Crystals that contain yttrium: volume per atom, Fermi velocity, band gap and density

The table below lists the volume per atom, Fermi velocity, band gap and density of 8 crystals that contain yttrium, calculated with LAK in VASP.

<table>
<tr><th>crystal</th><th>volume per atom (Å³)</th><th>mean Fermi velocity (×10⁵ m/s)</th><th>band gap (eV)</th><th>density (g/cm³)</th></tr>
<tr><td>YB2 (P6/mmm)</td><td>12.32</td><td>6.58</td><td>0.00</td><td>4.966</td></tr>
<tr><td>YS (rock salt)</td><td>21.76</td><td>8.84</td><td>0.00</td><td>4.615</td></tr>
<tr><td>YTe (rock salt)</td><td>30.51</td><td>7.91</td><td>0.00</td><td>5.893</td></tr>
<tr><td>YHg (CsCl type)</td><td>26.78</td><td>5.33</td><td>0.00</td><td>8.977</td></tr>
<tr><td>YCu (CsCl type)</td><td>21.98</td><td>6.12</td><td>0.00</td><td>5.758</td></tr>
<tr><td>YNiC2 (Amm2)</td><td>12.49</td><td>3.98</td><td>0.00</td><td>5.703</td></tr>
<tr><td>YGa2 (P6/mmm)</td><td>21.53</td><td>6.97</td><td>0.00</td><td>5.872</td></tr>
<tr><td>YSi2 (P6/mmm)</td><td>19.17</td><td>7.59</td><td>0.00</td><td>4.189</td></tr>
</table>

As a tendency, a higher density went with a larger volume per atom in this table. The trend did not hold for YB2 and YSi2: YB2 had the higher density (4.966 g/cm³, against 4.189 g/cm³ for YSi2), but its volume per atom, 12.32 Å³, was smaller than that of YSi2, 19.17 Å³. Density is the mean atomic mass divided by the volume per atom. With mass in u and volume in Å³, the quotient times 1.6605 gives g/cm³. A similar density did not mean a similar volume per atom: YTe had 5.893 g/cm³ and 30.51 Å³, YGa2 had 5.872 g/cm³ and 21.53 Å³.